Calculations with PBE in GPAW gave the density of states near the Fermi level and net spin moment per atom of 7 crystals that contain cobalt. These values are collected in the table. Relaxation of the structures was done first, with PBEsol. The mean atomic mass was worked out from the formula. The calculations did not produce it.

| crystal | mean atomic mass (u) | DOS within 0.2 eV of the Fermi level (states/eV per atom) | net moment per atom (μB) |
|---|---|---|---|
| CoIr3 (Pmmm) | 158.90 | 1.1 | 0.32 |
| CoPd2Pt (P2/m) | 116.71 | 1.3 | 0.72 |
| Co2NiPt (I4/mmm) | 92.91 | 1.1 | 1.14 |
| CoCuAg (P3m1) | 76.78 | 0.8 | 0.52 |
| KCoSe2 (C2/c) | 63.99 | 0.7 | 0.12 |
| CaCoNiAs2 (I-4m2) | 61.51 | 0.7 | 0.20 |
| CaCoNiP2 (I-4m2) | 43.93 | 0.7 | 0.15 |

The net spin moment per atom tends to follow the density of states near the Fermi level. It is mostly larger where the density of states near the Fermi level is higher. CoIr3 is an exception. Its density of states near the Fermi level is higher than that of CoCuAg, 1.1 states/eV per atom against 0.8 states/eV per atom. Yet its net spin moment per atom is smaller, 0.32 μB against 0.52 μB.